The table below lists the maximum shift of a host atom, defect formation energy and outward shift of the neighbours of 15 point defects in crystals that contain oxygen, all calculated with MACE-MPA-0+D3(BJ) in MACE.

| crystal | crystal structure | defect | max. shift of a host atom (Å) | defect formation energy (eV) | mean outward shift of neighbours (Å) |
|---|---|---|---|---|---|
| Sc2BiClO4 | P4/mmm | Cl vacancy, cell of 31 atoms | 0.054 | 4.123 | −0.03 |
| AlInCu2O4 | P-3m1 | Cu vacancy, cell of 31 atoms | 0.060 | 0.991 | 0.03 |
| SnPbO3 | Cmcm | Pb-on-Sn antisite, cell of 30 atoms | 0.097 | 2.396 | 0.09 |
| ZrO2 | P4_2/nmc | O vacancy, cell of 23 atoms | 0.100 | 5.884 | 0.02 |
| Ga2O3 | R-3c | Ga vacancy, cell of 39 atoms | 0.186 | 9.526 | 0.12 |
| Hf2SiGeO8 | I-4m2 | Hf vacancy (site 1 of 2), cell of 35 atoms | 0.191 | 18.113 | 0.14 |
| SrTiO3 | Amm2 | O vacancy (5-fold site), cell of 29 atoms | 0.237 | 5.263 | 0.04 |
| Ba2ZrTiO6 | Pmm2 | Ti vacancy, cell of 39 atoms | 0.297 | 13.827 | 0.15 |
| ZnO | wurtzite | Zn vacancy, cell of 35 atoms | 0.316 | 4.485 | 0.16 |
| LiInO2 | P4/nmm | In vacancy, +1.5% biaxial strain in the (001) plane, cell of 31 atoms | 0.339 | 6.003 | 0.32 |
| ZrTi3O8 | Pm | O vacancy (site 8 of 8), cell of 23 atoms | 0.368 | 5.291 | 0.13 |
| MgAlInO4 | R3m | Al vacancy, cell of 27 atoms | 0.457 | 11.317 | 0.22 |
| NaClO4 | Cmcm | O vacancy (site 2 of 2), cell of 35 atoms | 0.498 | 0.577 | −0.27 |
| LiTa2AgO6 | R3 | O vacancy (4-fold site), cell of 39 atoms | 0.604 | 5.130 | −0.06 |
| In2Si2O7 | C2/m | Si-on-In antisite, cell of 33 atoms | 0.658 | −1.082 | −0.35 |

Of all the crystals here, the In vacancy in LiInO2 has the largest outward shift of the neighbours (0.32 Å) and the Si-on-In antisite in In2Si2O7 the smallest (−0.35 Å). A higher defect formation energy mostly comes with a larger outward shift of the neighbours.

The O vacancy in ZrO2 and the Zn vacancy in ZnO go against this trend. The O vacancy in ZrO2 has the higher defect formation energy (5.884 eV against 4.485 eV), yet its outward shift of the neighbours is smaller, at 0.02 Å against 0.16 Å. The comparison of the Hf vacancy in Hf2SiGeO8 with the In vacancy in LiInO2 also goes against the trend. The defect formation energy of the Hf vacancy in Hf2SiGeO8 is higher (18.113 eV versus 6.003 eV), while its outward shift of the neighbours (0.14 Å) is smaller than that of the In vacancy in LiInO2 (0.32 Å).